# Calculated band gaps of crystals that contain aluminium

For 18 crystals that contain aluminium, the band gaps were calculated with PBE using CP2K 2026.2, and the results are given below. Before these calculations, all structures had been relaxed with r2SCAN. Unlike the other columns, the mean atomic mass comes directly from the formula, not from the calculations.

| crystal | mean atomic mass (u) | band gap (eV) |
|---|---|---|
| MgTiAl2O6 (P4/mmm) | 22 | 0.475 |
| SrAl2B2O7 (R32) | 23 | 4.751 |
| AlBP2 (P3m1) | 25 | 0.595 |
| Sc3AlN4 (C2/m) | 27 | 0.307 |
| Sc4AlGaN6 (C2/m) | 30 | 0.597 |
| YSc2AlN4 (R3m) | 33 | 0.187 |
| BaTiAl2O6 (P4/mmm) | 34 | 0.394 |
| ZrHfAl4O10 (Amm2) | 34 | 4.885 |
| Zr3Al3C5 (P6_3/mmc) | 38 | 0.000 |
| Nb3Al3C5 (P6_3/mmc) | 38 | 0.000 |
| Al2AsP (P3m1) | 40 | 1.710 |
| Y2AlSi2 (Immm) | 52 | 0.000 |
| TiAl2W (Pmmm) | 71 | 0.000 |
| Ta3AlCN3 (Pmm2) | 78 | 0.000 |
| Hf3TiAl2C2 (P3m1) | 83 | 0.000 |
| AlIn2SbAs2 (P3m1) | 88 | 0.000 |
| AlGaInSb3 (Pm) | 96 | 0.176 |
| TaAlRhRu (P4mm) | 103 | 0.000 |

For the 4 crystals that contain oxygen, the mean band gap comes to 2.626 eV. The remaining crystals average 0.255 eV. The mean atomic mass generally runs against the band gap: a larger band gap mostly comes with a lower mean atomic mass. The tendency does not hold for ZrHfAl4O10 and MgTiAl2O6. With 4.885 eV against 0.475 eV, ZrHfAl4O10 leads in band gap, while its mean atomic mass of 34 u is higher than the 22 u of MgTiAl2O6.